**Formation energies of crystals that contain tellurium, calculated values**

Using GPAW 26.7.0 at the PBE+D3(BJ) level, I obtained the formation energies of 11 crystals that contain tellurium, as listed below. The column of mean atomic mass needs no calculation, since the formula determines it.

| crystal | structure | formation energy (eV/atom) | mean atomic mass (u) |
|---|---|---|---|
| Na4SrTe2F2 | P4/mmm | -1.603 | 52.5 |
| Hf3Te2Se2S2 | C2/m | -1.265 | 112.5 |
| Ti4TeSe6S | Pm | -0.980 | 68.7 |
| TaReMo2Te4S4 | Pm | -0.600 | 99.8 |
| AlGa2InTe4 | P3m1 | -0.286 | 99.0 |
| BiSbTeSeS | P2/m | -0.265 | 113.9 |
| TaPtTe4 | C2/m | -0.211 | 147.7 |
| MoSnTe2Se2 | P3m1 | -0.209 | 104.6 |
| ReMoTe3S | P3m1 | -0.191 | 116.2 |
| W4As3Te2Cl3 | Pm | -0.045 | 110.1 |
| GaHgTe2 | P-6m2 | -0.038 | 131.4 |

Crystals with a higher formation energy mostly have a higher mean atomic mass as well. The tendency does not hold for AlGa2InTe4 and Hf3Te2Se2S2: although the formation energy of AlGa2InTe4 (-0.286 eV/atom) is higher than that of Hf3Te2Se2S2 (-1.265 eV/atom), the mean atomic mass of AlGa2InTe4 (99.0 u) is lower than that of Hf3Te2Se2S2 (112.5 u). The formation energy is highest for GaHgTe2, with -0.038 eV/atom, and lowest for Na4SrTe2F2, with -1.603 eV/atom.